Using SIESTA with PW91, I calculated the volume per atom, density and formation energy of 9 crystals that contain tin, and these are the values.

| crystal | structure | volume per atom (Å³) | density (g/cm³) | formation energy (eV/atom) |
|---|---|---|---|---|
| KScHfSnO6 | Pm | 14.18 | 5.588 | -2.70 |
| SnO2 | P3_221 | 16.97 | 4.915 | -1.28 |
| Cu2ZnSnS4 | I-4 | 20.53 | 4.443 | -0.53 |
| ZnCu2SnSe2S2 | C2 | 22.26 | 4.972 | -0.43 |
| Ag2PdSn | Pmm2 | 18.44 | 9.927 | -0.16 |
| Ag2AuSn | Pmm2 | 19.63 | 11.241 | -0.05 |
| CuAg5Sn2 | Pmm2 | 18.82 | 9.270 | 0.03 |
| Si2Ge5Sn | P3m1 | 24.95 | 4.475 | 0.06 |
| Ge5Sn7 | P3m1 | 31.73 | 5.208 | 0.08 |

As a tendency, I see a larger volume per atom in the crystals whose formation energy is higher. This does not hold for CuAg5Sn2 and ZnCu2SnSe2S2. With 0.03 eV/atom against -0.43 eV/atom, CuAg5Sn2 has the higher formation energy, yet its volume per atom is smaller: 18.82 Å³ against 22.26 Å³. The formation energy ranges from -2.70 eV/atom for KScHfSnO6 to 0.08 eV/atom for Ge5Sn7.